### The band gap and density of crystals that contain oxygen

This table collects the band gap and density of 10 crystals that contain oxygen. Each value was calculated in SIESTA 5.4.2 with PBEsol. Measured band gaps are usually larger than those calculated with PBEsol.

| crystal | structure | band gap (eV) | density (g/cm³) |
|---|---|---|---|
| PbSbO3 | Fm-3m | 0.0 | 8.462 |
| YAuO2 | P6_3/mmc | 2.7 | 8.114 |
| MgZn2HgO4 | Ima2 | 0.2 | 6.434 |
| InCuGe2O6 | R3 | 0.0 | 6.349 |
| MgZn3O4 | Pm-3m | 1.3 | 6.114 |
| NbRuO4 | I-4m2 | 0.0 | 6.056 |
| MgZn6CdO8 | Imm2 | 1.0 | 5.284 |
| Ca3Zr2O7 | I4/mmm | 3.0 | 4.087 |
| Li4AlGa3O8 | C2 | 3.4 | 3.635 |
| Si2CO6 | C222 | 5.8 | 2.611 |

In general, a larger band gap goes with a lower density, although the trend is not strict. The comparison of YAuO2 with NbRuO4 departs from the trend: the band gap is 2.7 eV for YAuO2 and 0.0 eV for NbRuO4, but the density is 8.114 g/cm³ and 6.056 g/cm³, so YAuO2 has the higher value.